### Crystals of space group P-42_1m, with calculated band gaps

Listed below are 6 crystals of space group P-42_1m together with their band gaps. The values come from mBJ calculations performed in VASP. The geometries were taken from an earlier relaxation performed with PBEsol. The mean atomic mass requires no calculation beyond the chemical formula of each crystal.

```
crystal  band gap (eV)  mean atomic mass (u)
NbAlO4            3.47                  30.6
AlBiO4            1.60                  50.0
MgTe3             1.01                 101.8
AlPO4             5.04                  20.3
BaS3              2.29                  58.4
TaAlO4            4.81                  45.3
```

A larger band gap usually goes with a lower mean atomic mass in this table. One departure concerns BaS3 and AlBiO4. The band gap is 2.29 eV for BaS3 and 1.60 eV for AlBiO4, while the mean atomic mass is 58.4 u and 50.0 u respectively, so the mean atomic mass of BaS3 is higher despite the larger band gap. The largest band gap in the table belongs to AlPO4 (5.04 eV), and the smallest to MgTe3 (1.01 eV).